Band gap and effective hole mass of crystals of space group Cm that contain sulfur

The table below lists band gap and effective hole mass for 11 crystals of space group Cm that contain sulfur, all calculated with rev-vdW-DF2 in CP2K. Structures came from an earlier relaxation with PBE+D3(BJ).

| crystal | band gap (eV) | hole mass (mₑ) |
|---|---|---|
| In3Se2S | 0.326 | 0.117 |
| Hf4Se7S | 0.332 | 0.290 |
| Hf3Se5S | 0.482 | 0.319 |
| ZrHf2Se4S2 | 0.374 | 0.329 |
| Hf5Se4S6 | 0.559 | 0.542 |
| W2MoSeS5 | 0.794 | 0.656 |
| W2MoSe2S4 | 0.790 | 0.682 |
| W3MoSe2S6 | 0.775 | 0.696 |
| W2Mo2SeS7 | 0.775 | 0.700 |
| W2MoSe3S3 | 0.791 | 0.745 |
| WMo2Se3S3 | 0.744 | 0.763 |

There is a tendency for band gap and effective hole mass to rise together: where the band gap is larger, the effective hole mass is usually larger too. Not every crystal follows the trend. For W2MoSeS5 the band gap is 0.794 eV, larger than the 0.744 eV of WMo2Se3S3, and still its effective hole mass (0.656 mₑ) is smaller than that of WMo2Se3S3 (0.763 mₑ). WMo2Se3S3 has the largest effective hole mass here (0.763 mₑ), and In3Se2S the smallest (0.117 mₑ).